Calculations with r2SCAN in VASP gave the minimum direct gaps of 12 crystals of two elements, which are listed here. Structural relaxation preceded these calculations and was carried out with r2SCAN+rVV10. Unlike the other columns, the mean atomic mass follows directly from the formula.

| crystal | structure | minimum direct gap (eV) | mean atomic mass (u) |
|---|---|---|---|
| BP | P6_3/mmc | 0.30 | 21 |
| CdSe | Cmcm | 0.98 | 96 |
| PtS2 | CdI2 type | 1.04 | 86 |
| PbTe | Cmcm | 1.26 | 167 |
| PtS2 | P6_3mc | 1.28 | 86 |
| PbS | Cmcm | 1.49 | 120 |
| WSe2 | P6_3/mmc | 1.59 | 114 |
| ZnSe | P4/nmm | 2.10 | 72 |
| Se2C | Cmce | 2.27 | 57 |
| TlI | rock salt | 2.35 | 166 |
| PbBr2 | P3m1 | 2.93 | 122 |
| BAs | zinc blende | 3.45 | 43 |

Of the crystals listed, BAs has the largest minimum direct gap (3.45 eV) and BP the smallest minimum direct gap (0.30 eV). The minimum direct gap varies without clear dependence on the mean atomic mass in this table. Although PbS and PbBr2 differ little in mean atomic mass, with 120 u and 122 u, the minimum direct gap is 1.49 eV for PbS and 2.93 eV for PbBr2.